Listed below are 6 crystals that contain cerium together with their elastic constant C44, formation energy and maximum zone-centre phonon frequency without LO shift, as calculated with PBEsol using the unnamed code.

```
crystal   structure  C44 (GPa)  formation energy (eV/atom)  max. phonon at Γ, no LO shift (cm⁻¹)
Ce2YO3        P-3m1      124.2                      −2.961                                 407.6
Ce2GdO3       P-3m1      121.4                      −2.951                                 400.9
LaCe2O3       P-3m1      108.9                      −2.940                                 385.6
Ce2ZrS6       P-3m1       33.5                      −1.678                                 292.6
CeNiAs     P6_3/mmc       59.2                      −1.007                                 272.8
CeYCo6B4     P6/mmm      128.4                      −0.546                                 665.4
```

A crystal with a higher maximum zone-centre phonon frequency without LO shift usually also has a higher elastic constant C44, with some exceptions. One counterexample is Ce2ZrS6, whose maximum zone-centre phonon frequency without LO shift of 292.6 cm⁻¹ is higher than that of CeNiAs (272.8 cm⁻¹). Its elastic constant C44 of 33.5 GPa is nevertheless lower than the 59.2 GPa found for CeNiAs. Of the crystals in the table, 3 contain oxygen. Their mean elastic constant C44 is 118.2 GPa, against 73.7 GPa for the others.